Table of elastic constant C13, elastic constant C11, mean nearest-neighbour distance and minimum optical phonon frequency for crystals of three elements

This entry holds the elastic constant C13, elastic constant C11, mean nearest-neighbour distance and minimum optical phonon frequency of 7 crystals of three elements, as calculated with SevenNet-l3i5 in SevenNet.

| crystal | structure | C13 (GPa) | C11 (GPa) | mean nearest-neighbour distance (Å) | min. optical phonon at Γ (cm⁻¹) |
|---|---|---|---|---|---|
| TiNbRu2 | P4/mmm | 219.4 | 273 | 2.69 | -65.90 |
| InAg3Au | R3m | 65.5 | 86 | 2.93 | 23.03 |
| Si2Sn3C3 | P3m1 | 21.3 | 181 | 2.07 | 17.13 |
| Mo4SeS7 | R3m | 60.2 | 82 | 2.43 | 39.21 |
| Ni2NCl | P4_2 | 82.6 | 184 | 1.95 | 59.21 |
| HfCrN2 | P4/mmm | 170.1 | 331 | 2.19 | -131.40 |
| AlCuRh2 | P4/mmm | 153.6 | 318 | 2.59 | 113.07 |

HfCrN2 has the highest elastic constant C11 here, at 331 GPa, and Mo4SeS7 the lowest, at 82 GPa. There is a tendency for elastic constant C11 and elastic constant C13 to go up together, with some exceptions. For Si2Sn3C3 and InAg3Au the order is different: Si2Sn3C3 has the higher elastic constant C11 (181 GPa versus 86 GPa), while its elastic constant C13 (21.3 GPa) is lower than that of InAg3Au (65.5 GPa). The phonon frequencies in the table follow the usual convention, with imaginary frequencies written as negative numbers. If one is present, this form of the structure is not stable.